### Maximum zone-centre phonon frequency without LO shift, band gap, Poisson's ratio and entropy at 298 K for crystals of space group P-43m

This table collects calculated maximum zone-centre phonon frequency without LO shift, band gap, Poisson's ratio and entropy at 298 K for 18 crystals of space group P-43m, obtained with PBEsol as implemented in VASP.

```json
[
  {"crystal": "TaCu3Te4", "max. phonon at Γ, no LO shift (cm⁻¹)": 225, "band gap (eV)": 1.0, "Poisson's ratio": 0.23, "entropy at 298 K (J/(K·mol of atoms))": 40},
  {"crystal": "Zn3CdSe4", "max. phonon at Γ, no LO shift (cm⁻¹)": 210, "band gap (eV)": 1.0, "Poisson's ratio": 0.33, "entropy at 298 K (J/(K·mol of atoms))": 38},
  {"crystal": "In4BiP3", "max. phonon at Γ, no LO shift (cm⁻¹)": 287, "band gap (eV)": 0.0, "Poisson's ratio": 0.30, "entropy at 298 K (J/(K·mol of atoms))": 37},
  {"crystal": "Zn3BeTe4", "max. phonon at Γ, no LO shift (cm⁻¹)": 429, "band gap (eV)": 1.8, "Poisson's ratio": 0.28, "entropy at 298 K (J/(K·mol of atoms))": 37},
  {"crystal": "Ga4Sb3P", "max. phonon at Γ, no LO shift (cm⁻¹)": 306, "band gap (eV)": 0.0, "Poisson's ratio": 0.25, "entropy at 298 K (J/(K·mol of atoms))": 36},
  {"crystal": "NbCu3Se4", "max. phonon at Γ, no LO shift (cm⁻¹)": 316, "band gap (eV)": 1.3, "Poisson's ratio": 0.24, "entropy at 298 K (J/(K·mol of atoms))": 35},
  {"crystal": "Ga4SbAs3", "max. phonon at Γ, no LO shift (cm⁻¹)": 249, "band gap (eV)": 0.0, "Poisson's ratio": 0.25, "entropy at 298 K (J/(K·mol of atoms))": 35},
  {"crystal": "Si3Sn5", "max. phonon at Γ, no LO shift (cm⁻¹)": 326, "band gap (eV)": 0.0, "Poisson's ratio": 0.26, "entropy at 298 K (J/(K·mol of atoms))": 35},
  {"crystal": "Ga4As3P", "max. phonon at Γ, no LO shift (cm⁻¹)": 336, "band gap (eV)": 0.7, "Poisson's ratio": 0.24, "entropy at 298 K (J/(K·mol of atoms))": 31},
  {"crystal": "Zn3BeS4", "max. phonon at Γ, no LO shift (cm⁻¹)": 507, "band gap (eV)": 2.8, "Poisson's ratio": 0.29, "entropy at 298 K (J/(K·mol of atoms))": 26},
  {"crystal": "Al4SbP3", "max. phonon at Γ, no LO shift (cm⁻¹)": 404, "band gap (eV)": 0.4, "Poisson's ratio": 0.28, "entropy at 298 K (J/(K·mol of atoms))": 24},
  {"crystal": "Be4TeSe3", "max. phonon at Γ, no LO shift (cm⁻¹)": 615, "band gap (eV)": 1.9, "Poisson's ratio": 0.23, "entropy at 298 K (J/(K·mol of atoms))": 23},
  {"crystal": "Ge5C3", "max. phonon at Γ, no LO shift (cm⁻¹)": 599, "band gap (eV)": 0.0, "Poisson's ratio": 0.22, "entropy at 298 K (J/(K·mol of atoms))": 20},
  {"crystal": "B4Sb3P", "max. phonon at Γ, no LO shift (cm⁻¹)": 667, "band gap (eV)": 0.8, "Poisson's ratio": 0.18, "entropy at 298 K (J/(K·mol of atoms))": 18},
  {"crystal": "InB3P4", "max. phonon at Γ, no LO shift (cm⁻¹)": 644, "band gap (eV)": 0.0, "Poisson's ratio": 0.24, "entropy at 298 K (J/(K·mol of atoms))": 17},
  {"crystal": "GaB3P4", "max. phonon at Γ, no LO shift (cm⁻¹)": 710, "band gap (eV)": 0.3, "Poisson's ratio": 0.18, "entropy at 298 K (J/(K·mol of atoms))": 14},
  {"crystal": "AlB3P4", "max. phonon at Γ, no LO shift (cm⁻¹)": 698, "band gap (eV)": 0.8, "Poisson's ratio": 0.20, "entropy at 298 K (J/(K·mol of atoms))": 13},
  {"crystal": "AlB3N4", "max. phonon at Γ, no LO shift (cm⁻¹)": 1019, "band gap (eV)": 3.4, "Poisson's ratio": 0.20, "entropy at 298 K (J/(K·mol of atoms))": 6}
]
```

Down one group of the periodic table, the Poisson's ratio does not change in one direction throughout: AlB3P4 0.20, GaB3P4 0.18, InB3P4 0.24. Where the entropy at 298 K is higher, the Poisson's ratio is in most cases higher too. This does not hold for TaCu3Te4 and Zn3BeS4. The entropy at 298 K of TaCu3Te4 is higher (40 J/(K·mol of atoms) against 26 J/(K·mol of atoms)), while its Poisson's ratio is lower (0.23 against 0.29). Averaged over the 3 crystals that contain zinc, the Poisson's ratio is 0.30, compared with 0.23 for the rest.